### Crystals of space group I4_1/amd, calculated band gaps

Set: 8 crystals of space group I4_1/amd. Quantities: band gaps. Source: revPBE calculations in Quantum ESPRESSO. Relaxation of the structures preceded these runs and used PBE. Mean atomic mass comes from the formula, not from the calculations.

```
crystal  mean atomic mass (u)  band gap (eV)
Sn                      118.7            0.0
Cu2PbO2                  73.3            0.7
HfO2                     70.2            4.6
SrCu2O2                  49.3            1.8
ZnCr2O4                  33.3            1.3
Cr2CuO4                  33.1            0.0
VO2                      27.6            0.0
MgCr2O4                  27.5            1.5
```

No clear trend links the mean atomic mass to the band gap here.

revPBE usually gives band gaps that are smaller than measured values.